For 11 crystals of two elements, we calculated longitudinal speed of sound, volume per atom and Debye temperature with SevenNet-l3i5 as implemented in SevenNet 0.13.0, and the results are collected below.

```
crystal             longitudinal speed of sound (km/s)  volume per atom (Å³)  elastic Debye temperature (K)
Y6O (P-31m)                                       3.10                 26.92                            143
Cu2S (Cmcm)                                       3.31                 16.60                            206
BaCa5 (C2/m)                                      3.32                 45.30                            165
AuPt (P4/mmm)                                     3.56                 16.74                            188
LiPd (R-3m)                                       4.23                 14.22                            288
AgMo3 (Cmmm)                                      4.84                 16.34                            230
NiPd (Fd-3m)                                      4.87                 13.43                            344
TiO2 (P3_121)                                     5.79                 20.21                            248
SiGe (P3m1)                                       5.86                 21.96                            377
Sb3N5 (Cmcm)                                      6.14                 14.10                            448
CoNi3 (Cu3Au type)                                6.47                 10.84                            510
```

Of all entries, CoNi3 has the highest longitudinal speed of sound, at 6.47 km/s, and Y6O the lowest, at 3.10 km/s. On the whole, the Debye temperature follows the longitudinal speed of sound: a crystal with a higher longitudinal speed of sound usually has a higher Debye temperature. Look at BaCa5 and Cu2S to see that the rule is not strict: BaCa5 has a higher longitudinal speed of sound (3.32 km/s against 3.31 km/s), but a lower Debye temperature (165 K against 206 K).